**Overview of mean nearest-neighbour distance, maximum zone-centre phonon frequency without LO shift and Debye temperature in crystals of space group R3**

The values below are mean nearest-neighbour distance, maximum zone-centre phonon frequency without LO shift and Debye temperature of 8 crystals of space group R3, computed with SevenNet-0 as implemented in SevenNet 0.13.0.

| crystal | mean nearest-neighbour distance (Å) | max. phonon at Γ, no LO shift (cm⁻¹) | elastic Debye temperature (K) |
|---|---|---|---|
| CsTlPb2F6 | 2.5104 | 356 | 145.3 |
| Ga5InP6 | 2.3969 | 338 | 323.9 |
| Co3IrSi3Ge | 2.3449 | 366 | 377.1 |
| Sc2FeRuO6 | 2.0404 | 518 | 467.0 |
| ZrTiZn2O6 | 1.9435 | 687 | 410.9 |
| Ti2FeNiO6 | 1.9240 | 601 | 366.3 |
| Ti2ZnNiO6 | 1.9172 | 647 | 496.1 |
| Ni3SO6 | 1.7971 | 796 | 555.9 |

Of all entries, Ni3SO6 has the highest Debye temperature, 555.9 K, and CsTlPb2F6 the lowest, 145.3 K. The Debye temperature generally runs against the mean nearest-neighbour distance: a larger mean nearest-neighbour distance mostly comes with a lower Debye temperature. The tendency does not hold for Sc2FeRuO6 and Ti2FeNiO6. With 2.0404 Å against 1.9240 Å, Sc2FeRuO6 leads in mean nearest-neighbour distance, while its Debye temperature of 467.0 K is higher than the 366.3 K of Ti2FeNiO6. Averaged over the 5 crystals that contain oxygen, the Debye temperature is 459.2 K, compared with 282.1 K for the rest.